Density and mean nearest-neighbour distance of crystals of three elements

The table holds 11 crystals of three elements. It lists their density and mean nearest-neighbour distance. VASP 6.6.1 was used to compute these with r2SCAN.

| crystal | structure | density (g/cm³) | mean nearest-neighbour distance (Å) |
|---|---|---|---|
| TaWN2 | P3m1 | 13.1 | 1.97 |
| W3Mo5N8 | P3m1 | 11.7 | 2.15 |
| HfPdSi | Pnma | 10.8 | 2.56 |
| CuPtTe2 | P4/mmm | 10.2 | 2.75 |
| MnWO4 | P2/c | 7.3 | 1.89 |
| Zn2TeSe | P4/mmm | 6.6 | 2.77 |
| SrAgAs | P6_3/mmc | 6.0 | 2.86 |
| In3As2P | C2 | 5.3 | 2.59 |
| YAgS2 | R-3m | 5.1 | 2.76 |
| AgSbS2 | C2/c | 5.0 | 2.46 |
| Ti3NbO8 | C2/m | 4.7 | 1.98 |

The mean nearest-neighbour distance ranges from 1.89 Å to 2.86 Å. The low end is MnWO4. The high end is SrAgAs. The mean nearest-neighbour distance and the density seem unrelated in this set.